## Calculated density and mean nearest-neighbour distance for crystals of space group C2/m

Below, the density and mean nearest-neighbour distance are listed for 21 crystals of space group C2/m. These values were obtained from calculations with PBE in CP2K 2026.2.

| crystal | density (g/cm³) | mean nearest-neighbour distance (Å) |
|---|---|---|
| SnCO4 | 3.874 | 1.54 |
| ScAlO3 | 3.465 | 1.84 |
| Ti3SiO8 | 4.141 | 1.87 |
| Zr3SiO8 | 5.055 | 1.94 |
| FeCoW4B4 | 14.400 | 2.10 |
| Sr6ZnRu2O12 | 5.492 | 2.12 |
| TiMo5N6 | 8.378 | 2.16 |
| Sr4ScNbO8 | 4.819 | 2.16 |
| Ba2TaBiO6 | 7.739 | 2.19 |
| Hf2CN | 13.195 | 2.26 |
| MoP2 | 5.923 | 2.40 |
| CaZrPd4P4 | 6.884 | 2.45 |
| TaNb4P5 | 7.156 | 2.49 |
| ZrTiSi4 | 4.441 | 2.53 |
| LaYRu4As4 | 8.359 | 2.60 |
| Cs2Ni2PdSe4 | 4.996 | 2.68 |
| Ag2GePbS4 | 6.354 | 2.69 |
| K4NiPdAs4 | 3.644 | 2.78 |
| Ge4Sn3Se7 | 5.654 | 2.86 |
| Hf4ZnPt | 13.682 | 2.89 |
| NaAg4I5 | 5.886 | 3.09 |

The density is highest for FeCoW4B4 (14.400 g/cm³) and lowest for ScAlO3 (3.465 g/cm³). No clear tendency is found when the density is compared with the mean nearest-neighbour distance in this set. The 7 crystals that contain oxygen have a mean density of 4.941 g/cm³, and the others one of 7.782 g/cm³. The mean nearest-neighbour distance is almost equal for Ge4Sn3Se7 (2.86 Å) and Hf4ZnPt (2.89 Å), whereas the density differs clearly, at 5.654 g/cm³ against 13.682 g/cm³.